Calculated maximum gap near the Fermi level and distance to the site's neighbours of point defects in crystals that contain germanium

For 12 point defects in crystals that contain germanium we collect here the maximum gap near the Fermi level and distance to the site's neighbours, obtained from calculations with PBE in GPAW 26.7.0.

| crystal | crystal structure | defect | max. gap near the Fermi level (eV) | mean distance to neighbours (Å) |
|---|---|---|---|---|
| Zr2SiGeO8 | I-4 | Hf-doped, cell of 24 atoms | 4.010 | 2.209 |
| GeSe2 | – | 25% Al, sheet | 0.634 | 2.418 |
| SiGe | zinc blende | Ga-doped, cell of 32 atoms | 0.601 | 2.464 |
| GeSeS | Cc | 8.33% Ga | 1.887 | 2.384 |
| GeBiSbTe4 | – | 25% As, sheet | 0.585 | 2.983 |
| GeSnTeSe | R3m | Br-doped, cell of 28 atoms | 0.425 | 3.022 |
| Si4GeC5 | P3m1 | Ga-doped, cell of 40 atoms | 1.308 | 2.020 |
| SiGeP2 | – | 8.33% Se, sheet | 1.387 | 2.478 |
| Ge2SeS3 | – | Cl-doped, sheet, cell of 36 atoms | 0.220 | 2.708 |
| Si2Ge | P3m1 | Al-doped, cell of 24 atoms | 0.399 | 2.443 |
| CrGeTe3 | – | Sc-doped, sheet, cell of 30 atoms | 0.366 | 2.949 |
| Si5Ge | P-3m1 | Bi-doped, cell of 36 atoms | 0.479 | 2.660 |

The distance to the site's neighbours and the maximum gap near the Fermi level broadly run against each other: where the distance to the site's neighbours is larger, the maximum gap near the Fermi level is usually smaller. Compare GeBiSbTe4 with 25% As with Al-doped Si2Ge. Although GeBiSbTe4 with 25% As has the larger distance to the site's neighbours (2.983 Å versus 2.443 Å), its maximum gap near the Fermi level of 0.585 eV is larger than that of Al-doped Si2Ge, which is 0.399 eV.

The pair of Br-doped GeSnTeSe and Cl-doped Ge2SeS3 also runs against the trend. The distance to the site's neighbours of Br-doped GeSnTeSe is larger, at 3.022 Å compared with 2.708 Å for Cl-doped Ge2SeS3, but its maximum gap near the Fermi level of 0.425 eV is larger than the 0.220 eV found for Cl-doped Ge2SeS3. The maximum gap near the Fermi level spans a range from 0.220 eV for Cl-doped Ge2SeS3 to 4.010 eV for Hf-doped Zr2SiGeO8.